We consider here 13 point defects in crystals that contain silicon, whose distance to the site's neighbours, change in volume per atom and substitution energy were computed with MACE-MPA-0 in MACE and are listed in the table that follows.

| crystal | crystal structure | defect | mean distance to neighbours (Å) | change in volume (%) | substitution energy (eV) |
|---|---|---|---|---|---|
| SiC | P6_3mc | As-doped, cell of 72 atoms | 2.2351 | 2.226 | 3.10 |
| SiGe | zinc blende | Nb-doped, cell of 54 atoms | 2.5321 | 0.950 | 2.51 |
| Al2SiO5 | P-1 | Mg-doped, cell of 32 atoms | 2.0640 | 2.251 | 2.51 |
| Si | diamond | Cd-doped, cell of 54 atoms | 2.5200 | 1.168 | 1.53 |
| CoSi | CsCl type | Ir-doped, cell of 32 atoms | 2.4806 | 2.119 | 0.62 |
| Si5Ge3Sn6 | Cm | Mg-doped, cell of 28 atoms | 2.7436 | -0.677 | 0.48 |
| ZrSiC2 | R3m | Ga-doped, cell of 28 atoms | 2.2403 | 1.317 | 0.40 |
| TiTaSi4 | F222 | Al-doped, cell of 36 atoms | 2.8525 | 0.432 | 0.39 |
| SmMn2Si2 | I4/mmm | Ge-doped, cell of 25 atoms | 2.4765 | 0.787 | 0.34 |
| SiSn | Cm | N-doped, cell of 32 atoms | 2.2256 | -4.624 | 0.05 |
| TiSiGe | F222 | As-doped, cell of 36 atoms | 2.7658 | 0.464 | -0.02 |
| Si5Ge6Sn | C2 | Ga-doped, cell of 48 atoms | 2.4544 | -0.794 | -0.17 |
| Pt2Si | P31m | Pd-doped, cell of 27 atoms | 2.8284 | -0.325 | -0.32 |

Taken as a whole, the table shows the substitution energy increasing with the change in volume per atom, albeit not in every case. Compare Ge-doped SmMn2Si2 with Mg-doped Si5Ge3Sn6. With 0.787 % against -0.677 %, Ge-doped SmMn2Si2 has a larger change in volume per atom, yet its substitution energy of 0.34 eV is lower than the 0.48 eV of Mg-doped Si5Ge3Sn6. The substitution energy is highest for As-doped SiC, with 3.10 eV, and lowest for Pd-doped Pt2Si, with -0.32 eV. Each defect is treated as neutral, with its energy referred to the pure elements as the source or sink of atoms.